Each row is one of 14 crystals of 5 elements. The columns give mean nearest-neighbour distance, band gap and effective hole mass. Every value was calculated with PBEsol, using CP2K.

| crystal | structure | mean nearest-neighbour distance (Å) | band gap (eV) | hole mass (mₑ) |
|---|---|---|---|---|
| LaMnFeIr2As12 | P-1 | 2.42 | 0.33 | 0.13 |
| Ge3Sn2TeSe2S2 | Cm | 2.65 | 0.37 | 0.14 |
| BaSr2CaSb2O | I4mm | 2.83 | 0.76 | 0.21 |
| CdCuAgSiS4 | I-4 | 2.27 | 0.75 | 0.42 |
| Hf2PdPtSiGe | Pmm2 | 2.61 | 0.80 | 0.44 |
| Zr2PdPtSiGe | Pmm2 | 2.63 | 0.87 | 0.50 |
| BaSr2Ti2SnO9 | P3m1 | 2.13 | 2.46 | 1.08 |
| SnPbSb2Cl2O4 | Amm2 | 2.43 | 1.46 | 1.14 |
| LaNbSiGeO8 | I-4m2 | 1.80 | 2.45 | 1.22 |
| BaMgAg2P2O8 | P-3m1 | 1.81 | 1.83 | 1.57 |
| LaLuTaNbO8 | P2 | 1.98 | 3.44 | 1.85 |
| LaY3Ta2Nb2O16 | C2 | 1.96 | 3.58 | 1.92 |
| MgZnGeSnO6 | R3 | 1.97 | 1.88 | 2.20 |
| MgHfZnSnO6 | R3 | 2.02 | 2.79 | 2.91 |

The trend is positive. A larger band gap usually comes with a larger effective hole mass. Compare BaSr2Ti2SnO9 with BaMgAg2P2O8. The band gap of BaSr2Ti2SnO9 is larger, at 2.46 eV against 1.83 eV. The effective hole mass of BaSr2Ti2SnO9 is smaller, at 1.08 mₑ against 1.57 mₑ. This breaks the trend. Another departure involves LaLuTaNbO8 and MgZnGeSnO6. With 3.44 eV, LaLuTaNbO8 exceeds the 1.88 eV of MgZnGeSnO6 in band gap. The effective hole mass of LaLuTaNbO8 still does not follow. At 1.85 mₑ, it is smaller than the 2.20 mₑ of MgZnGeSnO6. The band gap spans from 0.33 eV for LaMnFeIr2As12 to 3.58 eV for LaY3Ta2Nb2O16.